### Calculated density and band gap for crystals that contain arsenic

For 11 crystals that contain arsenic, the density and band gap were calculated with r2SCAN, using the unnamed plane-wave code, and are collected in the following table.

| crystal | structure | density (g/cm³) | band gap (eV) |
|---|---|---|---|
| Al3Ga3AsP5 | P3m1 | 3.46 | 1.610 |
| ScAsO4 | I4_1/amd | 4.41 | 4.703 |
| Cd2AsCl | R3m | 4.70 | 0.000 |
| Ga6SbAs2P3 | Pm | 4.84 | 0.778 |
| CdAsP | I2_12_12_1 | 5.06 | 0.824 |
| AlIn5As6 | Cm | 5.29 | 0.401 |
| Ga3InAs4 | P3m1 | 5.36 | 0.375 |
| GaInAs2 | Pmc2_1 | 5.44 | 0.356 |
| Ga4InAs4N | R3m | 5.54 | 0.000 |
| MgCd5As4 | P-42m | 5.77 | 0.000 |
| PtAs2 | Pa-3 | 10.56 | 0.358 |

Where the band gap is larger, the density is mostly lower. This does not hold for Ga3InAs4 and Cd2AsCl. The band gap of Ga3InAs4 is larger (0.375 eV against 0.000 eV), but its density is higher, at 5.36 g/cm³ against 4.70 g/cm³. The tendency is also broken by PtAs2 and Ga4InAs4N. Although a larger band gap is found for PtAs2 (0.358 eV, compared with 0.000 eV for Ga4InAs4N), its density, 10.56 g/cm³, is higher than the 5.54 g/cm³ of Ga4InAs4N. A clear difference in density (5.44 g/cm³ against 10.56 g/cm³) is found between GaInAs2 and PtAs2, even though their band gaps (0.356 eV and 0.358 eV) are close.